# Calculated minimum direct gap, lattice parameter b and lattice parameter a of crystals of space group Immm that contain oxygen

Calculations with TM in VASP 6.6.1 supplied the minimum direct gap, lattice parameter b and lattice parameter a of the 6 crystals of space group Immm that contain oxygen shown in the table.

| crystal | minimum direct gap (eV) | b (Å) | a (Å) |
|---|---|---|---|
| SiGe2SnO8 | 2.1 | 6.2634 | 5.870 |
| Hf2SiSnO8 | 2.2 | 6.6047 | 6.178 |
| Hf3SiO8 | 2.7 | 6.5701 | 6.191 |
| Hf3GeO8 | 2.4 | 6.6937 | 6.286 |
| Hf3TiO8 | 2.7 | 6.7490 | 6.308 |
| Hf3SnO8 | 2.8 | 6.7983 | 6.430 |

Where the lattice parameter a is larger, the lattice parameter b is usually larger too. One departure from the trend concerns Hf3SiO8 and Hf2SiSnO8. The lattice parameter a is 6.191 Å for Hf3SiO8 and 6.178 Å for Hf2SiSnO8, while the lattice parameter b is 6.5701 Å and 6.6047 Å respectively, so the lattice parameter b of Hf3SiO8 is smaller. In the series Hf3SiO8 6.191 Å, Hf3GeO8 6.286 Å, Hf3SnO8 6.430 Å, where one element moves down its group of the periodic table, the lattice parameter a rises at each step.